The table lists electron affinity, minimum direct gap, energy above the bulk and ionisation energy for 11 sheets that contain hafnium, calculated with PBE+D3(BJ) in GPAW.

```
crystal,form,electron affinity (eV),minimum direct gap (eV),energy above the bulk (J/m²),ionisation energy (eV)
ZrHfSe4,4 layers,5.2,0.242,0.464,5.449
HfPt3Se8,2 layers,4.7,0.532,0.442,5.017
Hf2TiS6,single layer,5.6,0.583,0.420,6.143
ZrHf4S10,2 layers,5.3,1.111,0.419,6.328
ZrHf3S8,2 layers,5.3,1.075,0.419,6.340
HfS2,3 layers,5.2,1.915,0.414,6.321
Zr2HfS6,single layer,5.3,1.238,0.400,6.380
HfSnSe4,single layer,5.2,1.049,0.381,5.763
HfPtS4,3 layers,5.2,1.060,0.353,6.003
HfSn3S8,single layer,5.8,1.313,0.328,6.592
HfCdCl6,single layer,4.3,3.753,0.172,7.964
```

Energy above the bulk ranges from 0.172 J/m² for HfCdCl6 to 0.464 J/m² for ZrHfSe4. A higher energy above the bulk generally goes with a smaller minimum direct gap, though not in every case. The tendency does not hold for ZrHf4S10 and HfSnSe4. Despite a higher energy above the bulk (0.419 J/m² against 0.381 J/m²), ZrHf4S10 has a larger minimum direct gap, 1.111 eV against 1.049 eV. The same break in the trend shows for HfS2 and HfPtS4. The energy above the bulk of HfS2 is higher, 0.414 J/m² against 0.353 J/m², while its minimum direct gap (1.915 eV) is larger than that of HfPtS4 (1.060 eV).